### Calculated band gap, ionisation energy, surface energy and electron affinity of films with (11-20) faces

This table holds calculated values for 15 films with (11-20) faces. It gives their band gap, ionisation energy, surface energy and electron affinity. r2SCAN in VASP was used.

```json
[
  {"crystal": "LuF3(11-20)", "crystal structure": "P-3m1", "film": "5.8 Å", "band gap (eV)": 6.529, "ionisation energy (eV)": 7.8, "surface energy (J/m²)": 0.65, "electron affinity (eV)": 1.284},
  {"crystal": "ZnSiO3(11-20)", "crystal structure": "R3m", "film": "6.3 Å", "band gap (eV)": 3.372, "ionisation energy (eV)": 6.6, "surface energy (J/m²)": -0.20, "electron affinity (eV)": 3.243},
  {"crystal": "MgZnSe2(11-20)", "crystal structure": "P3m1", "film": "6.2 Å", "band gap (eV)": 3.049, "ionisation energy (eV)": 6.2, "surface energy (J/m²)": 0.45, "electron affinity (eV)": 3.168},
  {"crystal": "ZnCdSe2(11-20)", "crystal structure": "R3m", "film": "4.1 Å", "band gap (eV)": 2.532, "ionisation energy (eV)": 6.1, "surface energy (J/m²)": 0.29, "electron affinity (eV)": 3.523},
  {"crystal": "MgZn2Se3(11-20)", "crystal structure": "P3m1", "film": "6.1 Å", "band gap (eV)": 2.705, "ionisation energy (eV)": 6.0, "surface energy (J/m²)": 0.48, "electron affinity (eV)": 3.318},
  {"crystal": "ZnGeN2(11-20)", "crystal structure": "R3m", "film": "9.6 Å", "band gap (eV)": 0.507, "ionisation energy (eV)": 5.4, "surface energy (J/m²)": 1.31, "electron affinity (eV)": 4.914},
  {"crystal": "AlGa4As5(11-20)", "crystal structure": "R3m", "film": "6.0 Å", "band gap (eV)": 0.546, "ionisation energy (eV)": 5.3, "surface energy (J/m²)": 0.79, "electron affinity (eV)": 4.797},
  {"crystal": "ScCuTe2(11-20)", "crystal structure": "P3m1", "film": "4.2 Å", "band gap (eV)": 1.313, "ionisation energy (eV)": 5.3, "surface energy (J/m²)": 0.35, "electron affinity (eV)": 3.941},
  {"crystal": "MgS2(11-20)", "crystal structure": "R-3m", "film": "10.0 Å", "band gap (eV)": 1.428, "ionisation energy (eV)": 5.2, "surface energy (J/m²)": 0.68, "electron affinity (eV)": 3.761},
  {"crystal": "Ga3InSb2As2(11-20)", "crystal structure": "P3m1", "film": "8.6 Å", "band gap (eV)": 1.285, "ionisation energy (eV)": 5.1, "surface energy (J/m²)": 0.37, "electron affinity (eV)": 3.812},
  {"crystal": "PbTe(11-20)", "crystal structure": "NiAs type", "film": "9.0 Å", "band gap (eV)": 0.897, "ionisation energy (eV)": 4.7, "surface energy (J/m²)": 0.27, "electron affinity (eV)": 3.795},
  {"crystal": "CaGaGeH(11-20)", "crystal structure": "P3m1", "film": "8.3 Å", "band gap (eV)": 0.798, "ionisation energy (eV)": 4.3, "surface energy (J/m²)": 0.86, "electron affinity (eV)": 3.494},
  {"crystal": "ScGa3C3(11-20)", "crystal structure": "P-6m2", "film": "8.6 Å", "band gap (eV)": 0.548, "ionisation energy (eV)": 4.0, "surface energy (J/m²)": -0.17, "electron affinity (eV)": 3.460},
  {"crystal": "BaAgAs(11-20)", "crystal structure": "P6_3/mmc", "film": "11.4 Å", "band gap (eV)": 0.331, "ionisation energy (eV)": 3.5, "surface energy (J/m²)": 0.80, "electron affinity (eV)": 3.219},
  {"crystal": "Rb2PtC2(11-20)", "crystal structure": "P-3m1", "film": "5.5 Å", "band gap (eV)": 0.688, "ionisation energy (eV)": 1.0, "surface energy (J/m²)": 0.27, "electron affinity (eV)": 0.344}
]
```

The band gap is largest for LuF3(11-20) (6.529 eV) and smallest for BaAgAs(11-20) (0.331 eV). The ionisation energy and the band gap tend to rise together. A higher ionisation energy mostly goes with a larger band gap. ZnGeN2(11-20) is an exception. Its ionisation energy is higher than that of PbTe(11-20) (5.4 eV against 4.7 eV). But its band gap is smaller: 0.507 eV against 0.897 eV. The trend likewise fails for AlGa4As5(11-20) and CaGaGeH(11-20). With 5.3 eV, AlGa4As5(11-20) has a higher ionisation energy than CaGaGeH(11-20) at 4.3 eV. But AlGa4As5(11-20) has a smaller band gap: 0.546 eV against 0.798 eV.